Calculations with PBEsol in GPAW with local orbitals provided the electron affinity, minimum direct gap, ionisation energy and surface energy of the 10 films with (100) faces that contain oxygen collected in the following table.

```
crystal       crystal structure    film  electron affinity (eV)  minimum direct gap (eV)  ionisation energy (eV)  surface energy (J/m²)
ZrTiO4(100)              Pmn2_1   5.8 Å                   3.575                      4.0                    7.57                  0.427
HfO2(100)                Pca2_1  10.4 Å                   3.330                      3.9                    7.25                  1.971
ZrGeO4(100)                C2/m  11.2 Å                   3.559                      3.6                    6.77                  0.670
MgTa2O6(100)           P4_2/mnm   9.5 Å                   4.979                      3.1                    8.12                  1.363
TiO2(100)              I4_1/amd   7.5 Å                   5.007                      2.7                    7.26                  0.678
SiO2(100)                Pna2_1  10.2 Å                   4.095                      2.5                    6.61                  2.018
ScInO3(100)                C2/m  11.5 Å                   4.255                      2.1                    6.23                  1.123
MgAs2O6(100)           P4_2/mnm   6.7 Å                   6.232                      2.0                    8.27                  0.731
ZnO(100)               P4_2/mnm   8.3 Å                   4.626                      1.1                    5.74                  0.827
TiSiO4(100)                Cmmm  12.5 Å                   6.495                      1.1                    7.60                  0.924
```

As a rule, though with some deviations, the crystals whose minimum direct gap is larger are those whose electron affinity is smaller. One deviation concerns MgTa2O6(100) and SiO2(100). The minimum direct gap is larger for MgTa2O6(100), at 3.1 eV against 2.5 eV, but the electron affinity of MgTa2O6(100), 4.979 eV, is larger than that of SiO2(100), 4.095 eV.